Table of density and volume per atom for crystals that contain nitrogen

The density and volume per atom given here for 7 crystals that contain nitrogen were calculated, with PBE as the method and VASP as the code.

```
crystal          density (g/cm³)  volume per atom (Å³)
Si7N (P6mm)                 2.00                 21.83
AlN (Fd-3m)                 3.02                 11.27
Al4N3 (Pm-3m)               3.62                  9.83
InP2N3 (P-3m1)              5.28                 11.47
Ti2NO (P4/mmm)              5.38                  9.70
AlIn3N4 (Cmmm)              7.43                 11.94
Os3N (P6_3/mmc)            18.06                 13.44
```

Si7N has the largest volume per atom in the table, 21.83 Å³, and Ti2NO the smallest, 9.70 Å³. For these crystals, knowing the volume per atom tells you little about the density. In this workflow the density is computed as mean atomic mass over volume per atom. For masses in u and volumes in Å³, the factor 1.6605 converts the result to g/cm³. The densities here come from PBE, which usually gives volumes slightly larger than measured and therefore densities slightly too low.